The following table holds calculated values. It gives the maximum zone-centre phonon frequency without LO shift and mean nearest-neighbour distance for 14 crystals of space group Pm. The calculations used PBEsol in the unnamed plane-wave code. The column for mean atomic mass needs no calculation. It is taken from the chemical formula.

| crystal | max. phonon at Γ, no LO shift (cm⁻¹) | mean atomic mass (u) | mean nearest-neighbour distance (Å) |
|---|---|---|---|
| Si2GeSnO8 | 875 | 31 | 1.834 |
| Si3C | 764 | 24 | 1.953 |
| Al2Ga4SbN5 | 704 | 44 | 1.977 |
| ZrTi2Pb3O9 | 809 | 64 | 2.019 |
| Ga7BP8 | 634 | 47 | 2.229 |
| Ca4ClF7 | 415 | 27 | 2.281 |
| PdPt3TeS3 | 419 | 114 | 2.347 |
| Al7GaP8 | 434 | 32 | 2.364 |
| Ga6Sb3As2P | 329 | 80 | 2.472 |
| Al6Sb3As2P | 393 | 59 | 2.485 |
| Hf2Ti5IrSi8 | 454 | 63 | 2.491 |
| Al2In2SbAs3 | 349 | 79 | 2.536 |
| In6Sb3As2P | 291 | 103 | 2.656 |
| NiAg2Sn | 201 | 98 | 2.688 |

As a rule, a larger mean nearest-neighbour distance goes with a lower maximum zone-centre phonon frequency without LO shift in this table. Hf2Ti5IrSi8 and Ca4ClF7 go against this tendency. The mean nearest-neighbour distance of Hf2Ti5IrSi8 is larger, at 2.491 Å against 2.281 Å. Yet its maximum zone-centre phonon frequency without LO shift is higher, at 454 cm⁻¹ against 415 cm⁻¹.

The mean maximum zone-centre phonon frequency without LO shift is 698 cm⁻¹ for the 3 crystals that contain silicon. It is 453 cm⁻¹ for all other crystals. In the series Al6Sb3As2P 393 cm⁻¹, Ga6Sb3As2P 329 cm⁻¹, In6Sb3As2P 291 cm⁻¹, one element is replaced by the next one down its group. The maximum zone-centre phonon frequency without LO shift decreases with each step. No crystal in the table has a maximum zone-centre phonon frequency without LO shift above that of Si2GeSnO8, which is 875 cm⁻¹. None has a maximum zone-centre phonon frequency without LO shift below that of NiAg2Sn, which is 201 cm⁻¹.